Calculated effective hole mass, formation energy and band gap for crystals that contain caesium

We calculated effective hole mass, formation energy and band gap for 10 crystals that contain caesium with PBE, using VASP 6.6.1. The table gives the results. The mean atomic mass column follows directly from each formula and was not calculated.

<table>
<tr><th>crystal</th><th>structure</th><th>hole mass (mₑ)</th><th>formation energy (eV/atom)</th><th>mean atomic mass (u)</th><th>band gap (eV)</th></tr>
<tr><td>CsRb3Pd2Bi2As2</td><td>Amm2</td><td>0.718</td><td>-0.44</td><td>117</td><td>0.45</td></tr>
<tr><td>Cs5AgSe2S</td><td>Cm</td><td>2.297</td><td>-0.85</td><td>107</td><td>0.86</td></tr>
<tr><td>CsMnI3</td><td>P6_3/mmc</td><td>2.684</td><td>-1.04</td><td>114</td><td>1.84</td></tr>
<tr><td>Cs2SnPbI6</td><td>P4/m</td><td>0.159</td><td>-1.11</td><td>135</td><td>1.04</td></tr>
<tr><td>CsPbI3</td><td>P4/mbm</td><td>0.235</td><td>-1.15</td><td>144</td><td>1.60</td></tr>
<tr><td>CsSnI2Cl</td><td>P4/mmm</td><td>0.062</td><td>-1.19</td><td>108</td><td>0.50</td></tr>
<tr><td>Cs2SnPbI3Cl3</td><td>Pmmm</td><td>0.133</td><td>-1.27</td><td>108</td><td>1.07</td></tr>
<tr><td>Cs2GePbBr6</td><td>I4/m</td><td>0.158</td><td>-1.30</td><td>103</td><td>1.34</td></tr>
<tr><td>Cs4NbBiBr12</td><td>R-3m</td><td>2.610</td><td>-1.41</td><td>100</td><td>0.48</td></tr>
<tr><td>CsPbCl3</td><td>cubic perovskite</td><td>0.219</td><td>-1.56</td><td>89</td><td>2.18</td></tr>
</table>

The formation energy ranges from -1.56 eV/atom for CsPbCl3 to -0.44 eV/atom for CsRb3Pd2Bi2As2. Crystals with a higher mean atomic mass mostly have a higher formation energy. CsPbI3 departs from this. Its mean atomic mass is higher than that of Cs5AgSe2S (144 u against 107 u), yet its formation energy is lower (-1.15 eV/atom against -0.85 eV/atom). Averaged over the 3 crystals that contain chlorine, the formation energy is -1.34 eV/atom. For the rest it is -1.04 eV/atom.